Density of states near the Fermi level, work function and maximum atomic spin moment of films with (110) faces that contain platinum

This entry collects density of states near the Fermi level, work function and maximum atomic spin moment of 10 films with (110) faces that contain platinum. We calculated everything with PBE, using VASP. Before these calculations, all structures had been relaxed with PBEsol.

```
crystal,crystal structure,film,DOS within 0.2 eV of the Fermi level (states/eV per atom),work function (eV),max. spin moment of an atom (μB)
MnPtAs(110),half-Heusler,6.3 Å,0.394,4.59,3.9
Fe2PdPt(110),Pmmm,4.3 Å,0.861,4.85,3.0
Fe3Co5Pt2(110),–,"10 Å, Pt at the surface",0.890,5.36,2.8
MnCoNiPt(110),–,"8 Å, Mn at the surface",1.081,4.89,3.7
FePt(110),P4/mmm,7.6 Å,1.098,4.97,3.1
Ti3Au2Pt(110),–,"7 Å, Pt at the surface",1.115,4.06,0.5
MnCo2Ni2Pt2W(110),–,"8 Å, W at the surface",1.133,5.13,2.8
AlCoPtIr(110),–,"8 Å, Pt at the surface",1.165,5.46,1.3
CoNiPt2(110),Pmmm,6.4 Å,1.299,5.23,2.0
CoPt(110),P4/mmm,9.4 Å,1.373,5.08,2.0
```

Of all crystals in the table, MnPtAs(110) has the largest maximum atomic spin moment (3.9 μB) and Ti3Au2Pt(110) the smallest maximum atomic spin moment (0.5 μB). In most cases the crystal with the higher density of states near the Fermi level has the smaller maximum atomic spin moment. Not every pair follows it. For CoNiPt2(110) the density of states near the Fermi level is 1.299 states/eV per atom and for Ti3Au2Pt(110) it is 1.115 states/eV per atom, but the maximum atomic spin moment of CoNiPt2(110) (2.0 μB) is larger than that of Ti3Au2Pt(110) (0.5 μB). FePt(110) and Ti3Au2Pt(110) have nearly the same density of states near the Fermi level (1.098 states/eV per atom and 1.115 states/eV per atom) but clearly different maximum atomic spin moments: 3.1 μB and 0.5 μB. The 3 crystals that contain manganese have a mean maximum atomic spin moment of 3.5 μB. For the others the mean is 2.1 μB.